**Arsenic-doped crystals, density of states near the Fermi level and substitution energy**

This entry lists 13 arsenic-doped crystals together with their density of states near the Fermi level and substitution energy, which I obtained from PBEsol calculations in GPAW 26.7.0.

\begin{tabular}{lrrrr}
\hline
crystal & crystal structure & defect & DOS within 0.4 eV of the Fermi level (states/eV per atom) & substitution energy (eV) \\
\hline
Zr2Si & I4/mcm & As-doped, cell of 24 atoms & 0.535 & -0.63 \\
NiBi & NiAs type & As-doped, cell of 32 atoms & 0.602 & -0.16 \\
Si2GeC & Cm & As-doped, cell of 24 atoms & 0.222 & 0.00 \\
SrSi2 & CdI2 type & As-doped, cell of 27 atoms & 0.268 & 0.01 \\
Cu3Ge & P-6m2 & As-doped, cell of 36 atoms & 0.331 & 0.21 \\
Si5C & P-6m2 & As-doped, cell of 36 atoms & 0.184 & 0.26 \\
CoCuSi4 & R-3m & As-doped, +4.5\% biaxial strain in the (0001) plane, cell of 24 atoms & 0.338 & 0.47 \\
TiSi2 & Cmcm & As-doped, cell of 30 atoms & 0.318 & 0.58 \\
GeSb2Te2Se2 & R-3m & As-doped, cell of 28 atoms & 0.329 & 0.67 \\
HfCo2Si2 & I4/mmm & As-doped, cell of 25 atoms & 0.569 & 0.72 \\
Hg2TeS & R3m & As-doped, cell of 28 atoms & 0.179 & 0.74 \\
Cr3Si & Pm-3n & As-doped, cell of 32 atoms & 0.696 & 0.94 \\
Ta3NbS8 & – & As-doped, sheet, cell of 36 atoms & 0.595 & 2.24 \\
\hline
\end{tabular}

Of all entries, As-doped Cr3Si comes out with the highest density of states near the Fermi level (0.696 states/eV per atom), while As-doped Hg2TeS has the lowest (0.179 states/eV per atom). As far as I can tell, the substitution energy and the density of states near the Fermi level vary independently in this table.

The defects are neutral, and their energies are for atoms exchanged with the pure elements.